# The volume per atom and density of states near the Fermi level of crystals of four elements

Using r2SCAN in GPAW, the volume per atom and density of states near the Fermi level were calculated for 9 crystals of four elements, and these values make up the table below. It should be said that the mean atomic mass does not come from the calculations but simply from the formula of each crystal.

```
crystal	structure	mean atomic mass (u)	volume per atom (Å³)	DOS within 0.2 eV of the Fermi level (states/eV per atom)
PtIrSiGe	Pmn2_1	122	15.3	0.13
TiAlCoIr	P4mm	82	13.3	0.55
TaWMo2C4	P3m1	76	10.6	0.33
NiRu2SiGe2	P3m1	72	13.1	0.90
ZrRuPb2O6	P4/mmm	70	13.4	0.23
Ba2VAsN4	P4mm	57	16.0	0.18
Na2SnPbO4	P-6m2	54	16.0	0.07
NbMoCN	P4/mmm	54	10.6	0.54
Ti3Co3Si2Ge	P-62m	50	13.0	0.68
```

Crystals with a larger volume per atom tend to have a lower density of states near the Fermi level, although this is a general tendency and not a strict rule. Not all crystals fit this pattern, as the case of NiRu2SiGe2 and TaWMo2C4 shows: the volume per atom of NiRu2SiGe2 is larger (13.1 Å³ against 10.6 Å³), while its density of states near the Fermi level is higher (0.90 states/eV per atom against 0.33 states/eV per atom). With a volume per atom of 13.3 Å³, TiAlCoIr is very close to NiRu2SiGe2 at 13.1 Å³, yet the density of states near the Fermi level of TiAlCoIr is 0.55 states/eV per atom compared with 0.90 states/eV per atom for NiRu2SiGe2.